The following table covers 9 crystals that contain molybdenum. The densities of states near the Fermi level given there were calculated in GPAW with r2SCAN. All structures had first been relaxed with PBE, and the calculations were made on those. The mean atomic mass is simply derived from the formula and is not a calculated result.

| crystal | structure | mean atomic mass (u) | DOS within 0.2 eV of the Fermi level (states/eV per atom) |
|---|---|---|---|
| IrMoSi | half-Heusler | 105 | 0.733 |
| Hf2VMoSi4 | Pmmm | 77 | 0.722 |
| NbMo | Cmmm | 94 | 0.617 |
| MoAs | Pnma | 85 | 0.549 |
| MnMoP2 | P-3m1 | 53 | 0.470 |
| TiVMoC2 | R3m | 44 | 0.385 |
| MoP | WC type | 63 | 0.380 |
| VMoH | Cm | 49 | 0.365 |
| HfMoCN | P3m1 | 75 | 0.358 |

Of the crystals in the table, IrMoSi has the highest density of states near the Fermi level, at 0.733 states/eV per atom, and HfMoCN has the lowest density of states near the Fermi level, at 0.358 states/eV per atom. The density of states near the Fermi level and the mean atomic mass tend to rise together: crystals with a higher density of states near the Fermi level mostly show a higher mean atomic mass.

An exception can be seen in TiVMoC2, whose density of states near the Fermi level (0.385 states/eV per atom) is higher than that of HfMoCN (0.358 states/eV per atom), while its mean atomic mass (44 u) is lower than that of HfMoCN (75 u). IrMoSi and Hf2VMoSi4 have nearly the same density of states near the Fermi level (0.733 states/eV per atom and 0.722 states/eV per atom) but clearly different values of mean atomic mass (105 u and 77 u).